## Table of formation energy, band gap and density, crystals that contain gallium

The table below lists formation energy, band gap and density for 6 crystals that contain gallium, calculated with PBEsol in VASP. Keep in mind that a calculation like this says nothing about whether each crystal can actually be made, and some are purely hypothetical.

```
crystal     structure  formation energy (eV/atom)  band gap (eV)  density (g/cm³)
GaIn2Te2Se       P3m1                      -0.301           0.00            6.700
GaIn3AsN3          Cm                       0.050           0.00            6.463
YGaBN3             Cm                      -0.789           0.94            5.365
GaAlSb2         F-43m                      -0.111           0.26            4.878
Al3Ga2As4P        R3m                      -0.409           1.12            4.101
Al4GaBN6         P3m1                      -1.163           3.50            3.813
```

Mean band gap: 1.63 eV for the 3 crystals that contain aluminium, 0.31 eV for the remaining ones. There is an inverse tendency between band gap and density. Where the band gap is larger, the density is mostly lower. YGaBN3 goes against this: its band gap is larger than that of GaAlSb2 (0.94 eV against 0.26 eV), yet its density is higher (5.365 g/cm³ against 4.878 g/cm³).